Densities of crystals of space group P-3m1

This table gives calculated densities for 11 crystals of space group P-3m1. The calculations used PBEsol and were run in VASP. Mean atomic masses were taken from the formulas rather than calculated.

| crystal | density (g/cm³) | mean atomic mass (u) |
|---|---|---|
| Ca2SiO4 | 3.17 | 25 |
| TiMoN2 | 7.42 | 43 |
| Nb3CS2 | 7.02 | 59 |
| Al6CoNiRu | 4.58 | 42 |
| LiMg2Au | 5.83 | 63 |
| LiCrS2 | 3.36 | 31 |
| Zr2TiOs3 | 13.64 | 134 |
| ZrAl2Ru3 | 8.58 | 75 |
| HfTa2CN2 | 14.68 | 97 |
| TiTaW2 | 15.38 | 149 |
| TiAl2Ru3 | 8.30 | 68 |

As a rule, a higher mean atomic mass comes with a higher density here, with some exceptions. Compare LiMg2Au and TiMoN2. The mean atomic mass is 63 u for LiMg2Au and 43 u for TiMoN2, so LiMg2Au has the higher mean atomic mass. Still, its density of 5.83 g/cm³ is lower than the 7.42 g/cm³ of TiMoN2.

Why is LiMg2Au less dense than TiMoN2 when its atoms are heavier? Each atom in LiMg2Au occupies 18.0 Å³, against 9.6 Å³ in TiMoN2, and that outweighs the extra mass. Of all entries, TiTaW2 has the highest density (15.38 g/cm³) and Ca2SiO4 the lowest density (3.17 g/cm³).